Table of ionisation energy, electron affinity and band gap for films that contain germanium

Below you'll find 17 films that contain germanium with their ionisation energy, electron affinity and band gap. These are calculated values. The method was HSE06@PBE, run in GPAW 26.7.0. I took structures that had already been relaxed with LDA.

<table>
<tr><th>crystal</th><th>crystal structure</th><th>film</th><th>ionisation energy (eV)</th><th>electron affinity (eV)</th><th>band gap (eV)</th></tr>
<tr><td>GeO2(101)</td><td>rutile</td><td>4.8 Å</td><td>9.54</td><td>4.21</td><td>5.3</td></tr>
<tr><td>MgGeO3(11-20)</td><td>R-3</td><td>7.4 Å</td><td>8.39</td><td>3.86</td><td>4.5</td></tr>
<tr><td>SiGeN2O(100)</td><td>P2_1</td><td>19.1 Å</td><td>7.73</td><td>2.98</td><td>4.8</td></tr>
<tr><td>Cs2GeCl6(111)</td><td>Fm-3m</td><td>11.4 Å</td><td>7.51</td><td>3.93</td><td>3.6</td></tr>
<tr><td>Zn2GeS4(101)</td><td>I-42m</td><td>14.0 Å</td><td>6.99</td><td>3.31</td><td>3.7</td></tr>
<tr><td>Ge3N4(0001)</td><td>P6_3/m</td><td>7.7 Å</td><td>6.77</td><td>4.74</td><td>2.0</td></tr>
<tr><td>Ge2SiN4(010)</td><td>P2_1/m</td><td>7.5 Å</td><td>6.71</td><td>4.49</td><td>2.2</td></tr>
<tr><td>SiGeSnN4(010)</td><td>P2_1/m</td><td>7.8 Å</td><td>6.43</td><td>5.17</td><td>1.3</td></tr>
<tr><td>ZnGeN2(100)</td><td>Pna2_1</td><td>8.1 Å</td><td>6.36</td><td>4.05</td><td>2.3</td></tr>
<tr><td>MgGeN2(100)</td><td>Pna2_1</td><td>13.7 Å</td><td>5.72</td><td>2.95</td><td>2.8</td></tr>
<tr><td>SiGe(001)</td><td>Pmma</td><td>5.5 Å, H-capped</td><td>5.64</td><td>3.02</td><td>2.6</td></tr>
<tr><td>SiGe4(100)</td><td>C2/m</td><td>5.7 Å, H-capped</td><td>5.36</td><td>2.98</td><td>2.4</td></tr>
<tr><td>GeSnS2(010)</td><td>Cm</td><td>3.9 Å</td><td>5.30</td><td>3.59</td><td>1.7</td></tr>
<tr><td>SiGe3(11-20)</td><td>R3m</td><td>9.8 Å, H-capped</td><td>4.73</td><td>3.13</td><td>1.6</td></tr>
<tr><td>Ge5Te4S(010)</td><td>Cm</td><td>4.1 Å</td><td>4.65</td><td>3.80</td><td>0.8</td></tr>
<tr><td>Si2Ge3Sn(010)</td><td>Imm2</td><td>6.0 Å, H-capped</td><td>4.55</td><td>2.86</td><td>1.7</td></tr>
<tr><td>GeSnTe2(010)</td><td>Cm</td><td>4.3 Å</td><td>4.48</td><td>3.66</td><td>0.8</td></tr>
</table>

The 3 crystals that contain oxygen have a mean band gap of 4.9 eV. The others average 2.1 eV. Crystals with a higher ionisation energy mostly have a larger band gap as well. It is a tendency, not a strict rule. Ge3N4(0001) and MgGeN2(100) go against this. Ge3N4(0001) has the higher ionisation energy, 6.77 eV against 5.72 eV. Yet its band gap is smaller, 2.0 eV against 2.8 eV. SiGeSnN4(010) and SiGe4(100) also go against the tendency. With 6.43 eV against 5.36 eV, SiGeSnN4(010) has the higher ionisation energy. Its band gap of 1.3 eV is still smaller than the 2.4 eV of SiGe4(100).